Below, the volume per atom, Poisson's ratio and shear modulus of 10 crystals that contain lead are shown. These values were obtained from PET-OMat-S calculations in UPET.

| crystal | structure | volume per atom (Å³) | Poisson's ratio | shear modulus (GPa) |
|---|---|---|---|---|
| Si3Pb3N8 | C2 | 13.426 | 0.30 | 57 |
| ZrCu2PbTe4 | Pm | 27.993 | 0.32 | 20 |
| BaPbO3 | cubic perovskite | 16.483 | 0.24 | 62 |
| Zn3GaNi3Pb | Amm2 | 14.615 | 0.36 | 26 |
| AlPb2 | I4/mmm | 27.925 | 0.42 | 5 |
| ZnCd3PbTe4Se | C222 | 35.838 | 0.40 | 7 |
| Sc3PbB | Pm-3m | 20.548 | 0.18 | 68 |
| CdPb3S4 | R-3m | 25.397 | 0.34 | 20 |
| PtRhPb4 | I422 | 23.741 | 0.39 | 18 |
| Th3Co3Sn2Pb | Amm2 | 21.620 | 0.31 | 45 |

At the top of the range in Poisson's ratio stands AlPb2, with 0.42. At the bottom stands Sc3PbB, with 0.18. The shear modulus and the Poisson's ratio tend to move in opposite directions. A higher shear modulus is mostly found with a lower Poisson's ratio. One exception is Zn3GaNi3Pb compared with ZrCu2PbTe4: Zn3GaNi3Pb has the higher shear modulus of the two (26 GPa against 20 GPa), yet its Poisson's ratio is higher (0.36 against 0.32).